The following table contains band gaps for 10 crystals that contain mercury. The values were calculated with VASP at the HSE06 level. The geometries used here had been relaxed with PBEsol. The column of mean atomic masses is taken from the formulas and does not stem from the calculations.

\begin{tabular}{lrr}
\hline
crystal & mean atomic mass (u) & band gap (eV) \\
\hline
HgSe (rock salt) & 139.8 & 0.0 \\
Hg4Te2SeS (Cm) & 146.1 & 0.0 \\
HgTe (rock salt) & 164.1 & 0.0 \\
Cd5HgTeSe5 (P3m1) & 107.1 & 0.6 \\
HgN2 (C2/m) & 76.2 & 0.9 \\
HgPbSe2 (P-4m2) & 141.4 & 1.2 \\
Mg8Hg4Te7Se4S (P3m1) & 93.2 & 1.2 \\
Mg5HgTe4Se2 (P3m1) & 82.5 & 1.4 \\
Cd3HgS4 (Cm) & 83.3 & 1.7 \\
ZnHgSnS4 (I-4) & 73.3 & 2.3 \\
\hline
\end{tabular}

The mean atomic mass is mostly lower where the band gap is larger. Against this trend, the mean atomic mass of HgPbSe2 (141.4 u) is higher than that of Cd5HgTeSe5 (107.1 u), even though the band gap of HgPbSe2 (1.2 eV) is larger than that of Cd5HgTeSe5 (0.6 eV).